For 7 point defects in crystals that contain oxygen, the defect formation energy and gap between filled and empty levels were calculated in GPAW with r2SCAN. The results are tabulated here.

```json
[
  {"crystal": "Zn2Ni3O8", "crystal structure": "P6_3mc", "defect": "Ni-on-Zn antisite (6-fold site), cell of 26 atoms", "defect formation energy (eV)": 0.4, "gap between filled and empty levels (eV)": 0.31},
  {"crystal": "SiO2", "crystal structure": "I-42d", "defect": "Si vacancy, cell of 23 atoms", "defect formation energy (eV)": 7.4, "gap between filled and empty levels (eV)": 1.42},
  {"crystal": "LuScTa2O8", "crystal structure": "C2", "defect": "Lu interstitial, cell of 25 atoms", "defect formation energy (eV)": 3.5, "gap between filled and empty levels (eV)": 0.00},
  {"crystal": "BPO4", "crystal structure": "I-4", "defect": "P-on-B antisite, cell of 30 atoms", "defect formation energy (eV)": 6.0, "gap between filled and empty levels (eV)": 4.16},
  {"crystal": "Ba3ZrTi2O9", "crystal structure": "Amm2", "defect": "Zr-on-Ti antisite, cell of 30 atoms", "defect formation energy (eV)": -1.0, "gap between filled and empty levels (eV)": 2.86},
  {"crystal": "PbSb2O6", "crystal structure": "P-31m", "defect": "Sb vacancy, cell of 26 atoms", "defect formation energy (eV)": 12.6, "gap between filled and empty levels (eV)": 0.00},
  {"crystal": "TiCd2SnO6", "crystal structure": "R3", "defect": "H interstitial, cell of 41 atoms", "defect formation energy (eV)": 1.1, "gap between filled and empty levels (eV)": 0.00}
]
```

No trend links the defect formation energy to the gap between filled and empty levels among the listed crystals.

Defect energies are for neutral defects and for atoms exchanged with the pure elements.